# A table of crystals that contain sodium with their volume per atom and formation energy

The following table gives the calculated volume per atom and formation energy for each of 10 crystals that contain sodium. All values were obtained with SevenNet-l3i5 in SevenNet.

```
crystal        structure  volume per atom (Å³)  formation energy (eV/atom)
Ba3Na3Bi2P           P-6                  34.7                     −0.7719
NaAlGa            P4/nmm                  22.2                     −0.1281
NaHS                Pbcm                  17.2                     −0.6821
Na2HgO2           I4/mmm                  16.3                     −1.0733
Na3SbO3            I-43m                  15.9                     −1.5740
NaAgO       half-Heusler                  15.5                     −0.5343
NaCNO                R3m                  14.8                     −1.0061
Na6S2ClO8F         Fm-3m                  14.7                     −1.9357
Na2Hf2O5          P4/mmm                  14.3                     −2.7914
NaLiO2              P3m1                  11.0                     −1.1619
```

A higher formation energy is generally accompanied by a larger volume per atom in this table. The tendency does not hold in every case. Compare NaAgO and Ba3Na3Bi2P: the former has the higher formation energy (−0.5343 eV/atom against −0.7719 eV/atom), but its volume per atom is smaller (15.5 Å³ against 34.7 Å³). Of the crystals in the table, NaAlGa has the highest formation energy, at −0.1281 eV/atom, and Na2Hf2O5 the lowest, at −2.7914 eV/atom.